# Point defects in crystals that contain aluminium: calculated density of states near the Fermi level, change in volume per atom and distance to the site's neighbours

Calculations with HSE06 in the unnamed plane-wave code provided the density of states near the Fermi level, change in volume per atom and distance to the site's neighbours of 11 point defects in crystals that contain aluminium, which are listed in the table below.

```
crystal	crystal structure	defect	DOS within 0.4 eV of the Fermi level (states/eV per atom)	change in volume (%)	mean distance to neighbours (Å)
Ti3AlC	Pm-3m	Zr-doped, cell of 40 atoms	0.45	1.241	2.18
AlRh	CsCl type	Pt-doped, cell of 32 atoms	0.25	0.584	2.61
Al2Pt	antifluorite	25% Zn	0.31	0.814	2.61
Al2Cu	I4/mcm	6.25% Nb	0.31	1.853	2.65
TiAl5Ru6	Cmmm	In-doped, cell of 36 atoms	0.54	1.372	2.66
AlPt	P2_13	3.12% Mn	0.12	0.452	2.73
Al	I4/mmm	3.12% Ru	0.33	-2.029	2.75
Al3Ir	P6_3/mmc	1.85% Ga	0.17	0.044	2.75
AlPt3	I4/mcm	Ga-doped, cell of 32 atoms	0.40	0.202	2.76
Al5Mo	R-3c	W-doped, cell of 48 atoms	0.21	0.005	2.77
AlPt2	Pnma	6.25% Pd	0.28	-0.093	2.79
```

Of all entries, AlPt2 with 6.25% Pd shows the largest distance to the site's neighbours and Zr-doped Ti3AlC the smallest, with values of 2.79 Å and 2.18 Å. Crystals with a larger change in volume per atom tend to have a smaller distance to the site's neighbours. One counterexample is In-doped TiAl5Ru6, whose change in volume per atom of 1.372 % is larger than that of Pt-doped AlRh (0.584 %). Its distance to the site's neighbours of 2.66 Å is nevertheless larger than the 2.61 Å found for Pt-doped AlRh. The trend also fails for Al2Cu with 6.25% Nb relative to Zr-doped Ti3AlC. Although the change in volume per atom of Al2Cu with 6.25% Nb, at 1.853 %, is larger than the 1.241 % of Zr-doped Ti3AlC, the distance to the site's neighbours of Al2Cu with 6.25% Nb is larger, with 2.65 Å compared with 2.18 Å.